### Calculated maximum gap near the Fermi level and maximum atomic spin moment for point defects in crystals that contain oxygen

We run PBEsol calculations in VASP on 17 point defects in crystals that contain oxygen and collect their maximum gap near the Fermi level and maximum atomic spin moment in the table below. We don't relax the structures in these runs. That step uses PBE, a different method, and happens first.

| crystal | crystal structure | defect | max. gap near the Fermi level (eV) | max. spin moment of an atom (μB) |
|---|---|---|---|---|
| SiO2 | P1 | Ga-doped, cell of 24 atoms | 5.1 | 0.2 |
| Zr3HfO8 | I-42m | Zr vacancy (site 1 of 2), cell of 23 atoms | 4.1 | 0.0 |
| YTaO4 | P2/c | Ta-on-Y antisite, cell of 24 atoms | 3.6 | 0.9 |
| SiGeO4 | C222_1 | F interstitial, cell of 25 atoms | 3.5 | 0.5 |
| HfGeO4 | I4_1/a | Ge vacancy, cell of 23 atoms | 3.4 | 0.6 |
| ZrHfO4 | P2_1 | Cu-doped, cell of 24 atoms | 3.4 | 0.4 |
| ZrO2 | I4_1/amd | Zr vacancy, cell of 29 atoms | 3.3 | 0.5 |
| TiSiO4 | P-6m2 | Si vacancy, cell of 35 atoms | 3.1 | 0.8 |
| KTaO3 | P4/mmm | Ta vacancy, −1% biaxial strain in the (001) plane, cell of 29 atoms | 2.5 | 0.6 |
| HfO2 | P2_1/c | W-doped, cell of 24 atoms | 2.5 | 1.4 |
| Sr2Ta2O7 | Fd-3m | Sr vacancy, cell of 43 atoms | 2.4 | 0.5 |
| WSiO4 | I-4m2 | Al-doped, cell of 24 atoms | 2.2 | 0.6 |
| HfSiO4 | I4_1/amd | As-doped, cell of 36 atoms | 2.0 | 0.4 |
| MgZnO2 | Cm | Mg vacancy (site 2 of 3), cell of 35 atoms | 1.8 | 0.3 |
| TaCuO3 | Cmcm | Cu vacancy, cell of 29 atoms | 1.8 | 0.3 |
| TiO2 | C222_1 | Ti vacancy, cell of 35 atoms | 1.7 | 0.5 |
| In4AsPO10 | P1 | In vacancy (site 4 of 4), cell of 31 atoms | 0.8 | 0.2 |

Of all these crystals, the In vacancy in In4AsPO10 shows the smallest maximum gap near the Fermi level at 0.8 eV, while Ga-doped SiO2 reaches 5.1 eV, the largest maximum gap near the Fermi level here. In this table, maximum gap near the Fermi level and maximum atomic spin moment don't track each other in any clear way.